### Table of distance to the site's neighbours and gap between filled and empty levels for point defects in crystals that contain oxygen

The following table holds calculated values of the distance to the site's neighbours and gap between filled and empty levels for 10 point defects in crystals that contain oxygen. The calculations were done with r2SCAN in the unnamed code.

```
crystal    crystal structure                      defect  mean distance to neighbours (Å)  gap between filled and empty levels (eV)
AlAgO2              P6_3/mmc  Pb-doped, cell of 32 atoms                            2.301                                       0.0
YScAlInO6                 R3  Si-doped, cell of 40 atoms                            1.826                                       0.0
TaInO4                  P2/c  Ir-doped, cell of 24 atoms                            1.976                                       0.2
BiFeO3                   R3c  Na-doped, cell of 40 atoms                            2.231                                       0.0
CaO                rock salt                     3.7% Ge                            2.653                                       0.0
InBiO3                   R3c  Ge-doped, cell of 40 atoms                            2.296                                       1.2
BaTiO3                  P4mm                    12.5% Sr                            2.803                                       2.2
Ba2LaRuO6                R-3   S-doped, cell of 30 atoms                            2.345                                       0.9
K3NaSe2O8              P-3m1  Te-doped, cell of 42 atoms                            1.814                                       4.1
ScSbO4                   I-4  Lu-doped, cell of 48 atoms                            2.062                                       4.3
```

In this table, the distance to the site's neighbours does not follow the gap between filled and empty levels in any clear way.